Here we compare 9 films that contain chlorine in terms of their band gap and electron affinity. The values were computed with LDA, using GPAW. Before these calculations, all structures were relaxed with r2SCAN.

\begin{tabular}{lrrrr}
\hline
crystal & crystal structure & film & band gap (eV) & electron affinity (eV) \\
\hline
AgCl(001) & rock salt & 10.9 Å & 0.8 & 5.017 \\
CdCl2(001) & Pnnm & 3.9 Å & 3.2 & 4.853 \\
PbCl2(010) & Pnma & 4.5 Å & 3.1 & 4.347 \\
YH2Cl(11-20) & P6/mmm & 15.2 Å & 0.6 & 4.040 \\
InCl(100) & Cmcm & 8.6 Å & 1.7 & 3.753 \\
CsTlICl(110) & P4mm & 13.7 Å & 2.9 & 2.364 \\
CaCl2(001) & Pnnm & 10.3 Å & 4.8 & 2.152 \\
CsClO4(001) & F-43m & 4.0 Å & 5.5 & 1.559 \\
KClO3(11-20) & R3m & 17.1 Å & 5.2 & 1.256 \\
\hline
\end{tabular}

As a rule, crystals with a larger electron affinity tend to have a smaller band gap, though the tendency is not strict. One exception is CdCl2(001): its electron affinity of 4.853 eV is larger than that of InCl(100) (3.753 eV), but its band gap, 3.2 eV, is larger than the 1.7 eV of InCl(100). The band gap is largest for CsClO4(001) (5.5 eV) and smallest for YH2Cl(11-20) (0.6 eV).